I ran PBEsol calculations in VASP for 17 crystals that contain antimony, and the table below gives the Poisson's ratio, elastic constant C12 and elastic constant C11 that came out of them.

| crystal | structure | Poisson's ratio | C12 (GPa) | C11 (GPa) |
|---|---|---|---|---|
| Na3SbSe4 | I-43m | 0.3860 | 15 | 36.54 |
| NaIn3Sb2Te2 | P-4m2 | 0.3707 | 14 | 55.77 |
| In4GeSb2Te | I-42m | 0.2969 | 34 | 59.19 |
| LiIn3Sb2Te2 | P-4m2 | 0.3060 | 16 | 63.38 |
| In2BiSb | P-4m2 | 0.3175 | 22 | 63.61 |
| BaLiSb | P-6m2 | 0.2223 | 19 | 68.60 |
| Mg3Sb2 | P-3m1 | 0.3169 | 40 | 76.39 |
| Ga2InSb3 | P3m1 | 0.2856 | 31 | 81.03 |
| Al3Ga2InSb6 | P3m1 | 0.2763 | 36 | 88.80 |
| GaIn5SbAs5 | P3m1 | 0.2939 | 38 | 89.78 |
| In4SbAsP2 | P-4m2 | 0.2999 | 29 | 95.41 |
| CaAlSbO | P6_3mc | 0.2560 | 42 | 111.93 |
| Ga4SbAs3 | P6_3mc | 0.2490 | 42 | 118.68 |
| Al2SbP | P-4m2 | 0.2750 | 29 | 122.76 |
| ZrRuSb | half-Heusler | 0.3518 | 111 | 230.50 |
| HfIrSb | half-Heusler | 0.3058 | 125 | 265.62 |
| Hf4CoIr3Sb4 | P-43m | 0.2953 | 115 | 268.79 |

The elastic constant C11 and the elastic constant C12 broadly go together here, so that a higher elastic constant C11 usually comes with a higher elastic constant C12. An example that does not follow the pattern is Al2SbP, whose elastic constant C11 of 122.76 GPa exceeds the 76.39 GPa of Mg3Sb2, while the elastic constant C12 of Al2SbP (29 GPa) is lower than that of Mg3Sb2 (40 GPa). A further case is BaLiSb set against In4GeSb2Te. Even though the elastic constant C11 of BaLiSb (68.60 GPa) is higher than that of In4GeSb2Te (59.19 GPa), its elastic constant C12 is lower, at 19 GPa compared with 34 GPa for In4GeSb2Te.